# Crystals with the rock-salt structure that contain sulfur: computed lattice parameter a and longitudinal speed of sound

The table below lists lattice parameter a and longitudinal speed of sound for 10 crystals with the rock-salt structure that contain sulfur, all calculated with PBEsol in the unnamed plane-wave code.

```
crystal	a (Å)	longitudinal speed of sound (km/s)
GeS	5.3362	5.608
YS	5.4600	5.819
BaS	6.3318	4.280
LaS	5.8055	5.073
SnS	5.7396	4.474
PbS	5.9018	3.675
MgS	5.1820	7.499
CdS	5.3972	4.710
InS	5.5864	3.956
ScS	5.1463	7.096
```

Sorting by longitudinal speed of sound mostly sorts by lattice parameter a in reverse: crystals with a higher longitudinal speed of sound generally show a smaller lattice parameter a. LaS goes against this: its longitudinal speed of sound is higher than that of InS (5.073 km/s against 3.956 km/s), yet its lattice parameter a is larger (5.8055 Å against 5.5864 Å). In GeS 5.608 km/s, SnS 4.474 km/s, PbS 3.675 km/s, where only one element changes down a group, the longitudinal speed of sound decreases step by step. The highest longitudinal speed of sound in the table belongs to MgS, at 7.499 km/s, and the lowest to PbS, at 3.675 km/s.